## Minimum optical phonon frequency and mean nearest-neighbour distance of crystals of two elements

This table reports the minimum optical phonon frequency and mean nearest-neighbour distance of 8 crystals of two elements, calculated with RPBE using VASP.

\begin{tabular}{lrrr}
\hline
crystal & structure & min. optical phonon at Γ (cm⁻¹) & mean nearest-neighbour distance (Å) \\
\hline
RuSn2 & rutile & 42.64 & 2.64 \\
RuSb2 & Pnnm & 84.63 & 2.66 \\
RuAs2 & Pnnm & 123.32 & 2.48 \\
Pt2Si & I4/mmm & 125.37 & 2.50 \\
RuP2 & Pnnm & 186.65 & 2.29 \\
ReO3 & ReO3 type & 333.52 & 1.91 \\
SiC3 & P-4m2 & 473.17 & 1.71 \\
TiH2 & I4/mmm & 1058.66 & 1.93 \\
\hline
\end{tabular}

With 1058.66 cm⁻¹, TiH2 shows the highest minimum optical phonon frequency in the table, while the lowest minimum optical phonon frequency, 42.64 cm⁻¹, belongs to RuSn2. In most cases, a higher minimum optical phonon frequency goes together with a smaller mean nearest-neighbour distance. This does not hold for RuSb2 compared with RuSn2. With a higher minimum optical phonon frequency, 84.63 cm⁻¹ versus 42.64 cm⁻¹, RuSb2 nonetheless has a larger mean nearest-neighbour distance, 2.66 Å versus 2.64 Å. On average, crystals that contain ruthenium (4 of them) show a minimum optical phonon frequency of 109.31 cm⁻¹, and the others one of 497.68 cm⁻¹.